Calculations with PBEsol in VASP 6.6.1 gave the minimum optical phonon frequency, effective hole mass and band gap of 7 crystals that contain boron, which are listed here.

| crystal | structure | min. optical phonon at Γ (cm⁻¹) | hole mass (mₑ) | band gap (eV) |
|---|---|---|---|---|
| GaB2Sb2As | Imm2 | 86.1 | 0.2 | 0.30 |
| Ga2InB2P5 | I-4m2 | 66.6 | 0.2 | 0.36 |
| AlBN2 | R-3m | −465.3 | 0.7 | 2.66 |
| ScB3N4 | P-43m | 316.8 | 1.6 | 2.78 |
| CaSnB2O6 | R-3 | 164.0 | 2.4 | 3.92 |
| KMgBO3 | P6_3/mmc | 123.3 | 1.2 | 4.08 |
| AlBO3 | R-3c | 314.1 | 1.3 | 5.76 |

AlBO3 shows the largest band gap, 5.76 eV, while GaB2Sb2As shows the smallest band gap, 0.30 eV. Crystals with a larger band gap tend to have a larger effective hole mass. The tendency does not hold for KMgBO3 and ScB3N4. Although KMgBO3 has the larger band gap, 4.08 eV compared with 2.78 eV, its effective hole mass of 1.2 mₑ is smaller than the 1.6 mₑ of ScB3N4. The 3 crystals that contain oxygen have a mean band gap of 4.59 eV, the others one of 1.52 eV. A negative frequency in the phonon table stands for an imaginary mode and shows that the structure cannot be regarded as stable in this form. These calculations do not establish whether all of the crystals can be made. Some of them exist only on paper.